# Elastic constant C11, mean nearest-neighbour distance and Fermi velocity calculated for elemental crystals

The elastic constant C11, mean nearest-neighbour distance and Fermi velocity of 7 elemental crystals are listed in the table below. All values were calculated at the r2SCAN+D4 level with VASP 6.6.1.

```
crystal     C11 (GPa)  mean nearest-neighbour distance (Å)  mean Fermi velocity (×10⁵ m/s)
Bi (Pm-3m)        136                                 3.24                            17.9
Sb (Pm-3m)        160                                 3.07                            16.7
Al (fcc)          152                                 2.81                            15.4
In (Pm-3m)         90                                 3.03                            13.9
Si (Pm-3m)        200                                 2.52                            13.8
Ca (fcc)           24                                 3.93                             4.5
Ba (bcc)           13                                 4.38                             4.0
```

A tendency for the mean nearest-neighbour distance to be smaller in crystals whose elastic constant C11 is higher can be seen in the table. A deviation is observed for Bi compared with In. Its elastic constant C11 is higher (136 GPa against 90 GPa), but its mean nearest-neighbour distance (3.24 Å) is larger than that of In (3.03 Å). The highest elastic constant C11 in the table is found for Si (200 GPa), and the lowest for Ba (13 GPa).